Computed elastic constant C11 and longitudinal speed of sound: crystals with the zinc-blende structure

VASP 6.6.1 calculations with r2SCAN+D4 give the elastic constant C11 and longitudinal speed of sound listed here for 9 crystals with the zinc-blende structure.

```
crystal,C11 (GPa),longitudinal speed of sound (km/s)
GaSb,85.2,4.2
ZnSe,90.8,4.4
InP,98.5,4.9
BeTe,103.3,4.8
BeSe,136.4,6.1
GaP,144.6,6.4
BeS,166.9,9.0
BeO,360.9,12.1
BN,828.4,16.3
```

Where the elastic constant C11 is higher, the longitudinal speed of sound is usually higher too. BeTe does not fit this trend. Its elastic constant C11 is higher than that of InP (103.3 GPa against 98.5 GPa), yet its longitudinal speed of sound is lower (4.8 km/s against 4.9 km/s).

BeO 360.9 GPa, BeS 166.9 GPa, BeSe 136.4 GPa, BeTe 103.3 GPa: only one element changes, down the group, and the elastic constant C11 drops with each step. The elastic constant C11 is highest for BN, at 828.4 GPa, and lowest for GaSb, at 85.2 GPa.